**Calculated substitution energy, density of states near the Fermi level, change in volume per atom and distance to the site's neighbours of point defects in crystals that contain tungsten**

The substitution energy, density of states near the Fermi level, change in volume per atom and distance to the site's neighbours in this table were calculated for 12 point defects in crystals that contain tungsten with rVV10. The calculations were run in the unnamed plane-wave code.

```
crystal     crystal structure                      defect  substitution energy (eV)  DOS within 0.4 eV of the Fermi level (states/eV per atom)  change in volume (%)  mean distance to neighbours (Å)
HfWTe2S2                 P3m1  Bi-doped, cell of 24 atoms                      1.10                                                       0.57                   0.8                             2.94
ZrWTe2S2                P-6m2  As-doped, cell of 24 atoms                      0.60                                                       0.53                  -1.6                             2.56
WMoTe4                 P2_1/m  Sb-doped, cell of 24 atoms                      1.58                                                       0.43                   3.3                             3.03
TaW3Te4Se4               P3m1  Sb-doped, cell of 36 atoms                      1.09                                                       0.43                  -0.3                             2.80
W2N3                 P6_3/mmc   C-doped, cell of 40 atoms                      2.13                                                       0.41                   0.2                             2.05
Ta2W2TeS7                P3m1  Bi-doped, cell of 36 atoms                      2.34                                                       0.36                   1.0                             3.17
TaWMo2S8                 Pmm2  Cl-doped, cell of 24 atoms                      0.71                                                       0.35                  -1.0                             2.53
WMoSn2S8                 Pmm2  Sb-doped, cell of 24 atoms                      0.36                                                       0.35                   0.3                             2.75
ReW3SeS7                 P3m1   F-doped, cell of 36 atoms                     -0.16                                                       0.33                  -1.2                             2.33
NbWSe4                  P-6m2  Cl-doped, cell of 24 atoms                     -1.27                                                       0.31                  -0.6                             2.61
NbW3Se8                 P-6m2   S-doped, cell of 36 atoms                     -0.60                                                       0.26                  -0.4                             2.45
TaWO4                   P-6m2   V-doped, cell of 24 atoms                     -0.03                                                       0.19                  -1.8                             2.03
```

Bi-doped HfWTe2S2 shows the highest density of states near the Fermi level in the table (0.57 states/eV per atom), while the lowest belongs to V-doped TaWO4 (0.19 states/eV per atom). The substitution energy and the density of states near the Fermi level tend to rise together: a higher substitution energy usually comes with a higher density of states near the Fermi level. Not every pair follows the pattern. For Bi-doped Ta2W2TeS7 and As-doped ZrWTe2S2, the substitution energies are 2.34 eV and 0.60 eV, so Bi-doped Ta2W2TeS7 has the higher substitution energy, yet the densities of states near the Fermi level are 0.36 states/eV per atom and 0.53 states/eV per atom, and the density of states near the Fermi level of Bi-doped Ta2W2TeS7 is the lower one. Each defect is taken as neutral, and its energy is computed for atoms exchanged with the pure elements.